Crystals of space group C2/m: calculated densities of states near the Fermi level

The following table gives calculated densities of states near the Fermi level for 10 crystals of space group C2/m. The calculations used PBE and were carried out in CP2K. The mean atomic mass follows from the formula, so it does not depend on the method used.

| crystal | DOS within 0.2 eV of the Fermi level (states/eV per atom) | mean atomic mass (u) |
|---|---|---|
| Zr2ZnAl2Ni | 0.733 | 60.1 |
| In2Ni3Sb2 | 0.497 | 92.7 |
| Hf3Ti2N5 | 0.386 | 70.1 |
| CrWB8 | 0.118 | 32.2 |
| W2Mo5 | 0.699 | 121.1 |
| TiNi4W | 0.633 | 77.7 |
| CuAu | 0.315 | 130.3 |
| Pt4SiGe | 0.263 | 146.8 |
| NiAg2Hg | 0.465 | 118.8 |
| Si3C2 | 0.141 | 21.7 |

There is no clear connection here between density of states near the Fermi level and mean atomic mass. Averaged over the 4 crystals that contain nickel, the density of states near the Fermi level is 0.582 states/eV per atom, compared with 0.320 states/eV per atom for the remaining crystals.